# Calculated Young's modulus, transverse speed of sound and density, crystals of space group Cm

Runs in UPET 0.3.1 with PET-OMat-S gave the Young's modulus, transverse speed of sound and density of the 10 crystals of space group Cm listed in the table.

\begin{tabular}{lrrr}
\hline
crystal & Young's modulus (GPa) & transverse speed of sound (km/s) & density (g/cm³) \\
\hline
CoRu & 327.67 & 3.5 & 10.829 \\
Fe3CoNi3 & 169.22 & 2.7 & 8.539 \\
FeCo2NiB2 & 286.72 & 3.7 & 8.019 \\
Ga3InAsN3 & 130.91 & 2.9 & 5.917 \\
AlIn2N3 & 180.16 & 3.5 & 5.883 \\
Mn2ZnCd3O6 & 66.70 & 2.1 & 5.528 \\
NiPd2RuSi8 & 54.36 & 1.9 & 5.447 \\
Sn4Te2SeS5 & 47.47 & 2.0 & 4.894 \\
YAl2GaN4 & 161.78 & 3.7 & 4.367 \\
Al3GaSbAs2P & 92.16 & 3.1 & 3.852 \\
\hline
\end{tabular}

The density ranged from 3.852 g/cm³ for Al3GaSbAs2P up to 10.829 g/cm³ for CoRu. Crystals with a higher density mostly had a higher Young's modulus as well. Mn2ZnCd3O6 and YAl2GaN4 were one exception. Although Mn2ZnCd3O6 had the higher density (5.528 g/cm³, against 4.367 g/cm³ for YAl2GaN4), its Young's modulus of 66.70 GPa was lower than the 161.78 GPa of YAl2GaN4. Another exception was found for NiPd2RuSi8 and Al3GaSbAs2P. NiPd2RuSi8 showed a higher density than Al3GaSbAs2P, 5.447 g/cm³ against 3.852 g/cm³, while its Young's modulus was lower, 54.36 GPa against 92.16 GPa. The 3 crystals that contain cobalt had a mean density of 9.129 g/cm³. The others had a mean of 5.127 g/cm³.